# Effective electron mass, volume per atom and effective hole mass across crystals that contain antimony, calculated values

Below are the effective electron mass, volume per atom and effective hole mass for 6 crystals that contain antimony. All values come from HISS calculations that I ran in the unnamed plane-wave code.

| crystal | electron mass (mₑ) | volume per atom (Å³) | hole mass (mₑ) |
|---|---|---|---|
| In6BSb7 (R3) | 0.046 | 31.3 | 0.105 |
| GaIn6Sb7 (R3) | 0.037 | 33.4 | 0.087 |
| AlIn6Sb7 (R3) | 0.049 | 33.5 | 0.110 |
| LiYRhSb (F-43m) | 0.312 | 17.8 | 0.213 |
| LiLuRhSb (F-43m) | 0.279 | 17.2 | 0.197 |
| LiScRhSb (F-43m) | 0.392 | 16.1 | 0.264 |

The data show an inverse link between volume per atom and effective electron mass, although some crystals may not follow it. I find that AlIn6Sb7 and In6BSb7 break the tendency. AlIn6Sb7 has the larger volume per atom (33.5 Å³ to 31.3 Å³), while its effective electron mass, 0.049 mₑ, is larger than that of In6BSb7, 0.046 mₑ. I find the largest volume per atom for AlIn6Sb7, 33.5 Å³, and the smallest volume per atom for LiScRhSb, 16.1 Å³. Crystals that contain indium (3 of them) average 32.7 Å³ in volume per atom, while the remaining ones average 17.0 Å³.